Here are calculated values for 9 crystals of two elements, covering density and volume per atom, obtained with PBE using VASP 6.6.1. The mean atomic mass in the table is not a calculated result but follows directly from the formula.

```
crystal    structure  mean atomic mass (u)  density (g/cm³)  volume per atom (Å³)
MoTe2    cubic Laves                117.05            7.825                 24.84
GeSn2         I4/mmm                103.35            6.890                 24.91
Sb2Se3          R-3c                 96.09            5.119                 31.17
SbP             Cmcm                 76.37            5.256                 24.13
KAs3      Cu3Au type                 65.97            4.925                 22.24
BeSn           Fd-3m                 63.86            5.546                 19.12
MoSi7          Fm-3m                 36.57            4.353                 13.95
Mg7Se           I422                 31.14            2.292                 22.56
Si3P4           Ama2                 29.74            2.573                 19.19
```

Of all the entries, Sb2Se3 shows the largest volume per atom (31.17 Å³) and MoSi7 the smallest (13.95 Å³). There is a general tendency for the mean atomic mass to be higher where the volume per atom is larger, with some exceptions. One pair that goes against the trend is Sb2Se3 and MoTe2. The volume per atom is 31.17 Å³ for Sb2Se3 and 24.84 Å³ for MoTe2, while the mean atomic mass is 96.09 u and 117.05 u, so the mean atomic mass of Sb2Se3 is lower despite its larger volume per atom. One thing to bear in mind is that PBE usually overestimates volumes slightly, which leaves the densities slightly too low.